The band gap and effective hole mass of crystals that contain lithium

Here we summarize r2SCAN calculations in Quantum ESPRESSO 7.5 of the band gap and effective hole mass for 7 crystals that contain lithium. The structures used here come from an earlier relaxation with PBEsol. Only the mean atomic mass is not a calculated result. It is obtained from the chemical formula.

| crystal | structure | mean atomic mass (u) | band gap (eV) | hole mass (mₑ) |
|---|---|---|---|---|
| NaLiH2 | P4/mmm | 7.99 | 4.4 | 0.74 |
| RbLiI2 | P4/mmm | 86.55 | 4.0 | 0.94 |
| RbLi3I4 | Pm-3m | 76.74 | 4.2 | 0.80 |
| LiTa2AgO6 | R32 | 57.27 | 2.0 | 1.96 |
| LiO | P-62m | 11.47 | 2.5 | 1.46 |
| Rb3LiI4 | Pm-3m | 96.37 | 4.0 | 1.07 |
| NaLiS2 | P3m1 | 23.51 | 1.5 | 1.37 |

- In this table, LiTa2AgO6 has the largest effective hole mass, at 1.96 mₑ, and NaLiH2 the smallest, at 0.74 mₑ.
- Crystals with a larger effective hole mass mostly have a smaller band gap, though the trend is not strict.
- Compare LiTa2AgO6 and NaLiS2. The effective hole mass is larger for LiTa2AgO6 (1.96 mₑ against 1.37 mₑ), but the band gap of LiTa2AgO6 is larger (2.0 eV against 1.5 eV), contrary to the trend.
- Averaged over the 3 crystals that contain rubidium, the effective hole mass is 0.94 mₑ. For the rest of the table it is 1.38 mₑ.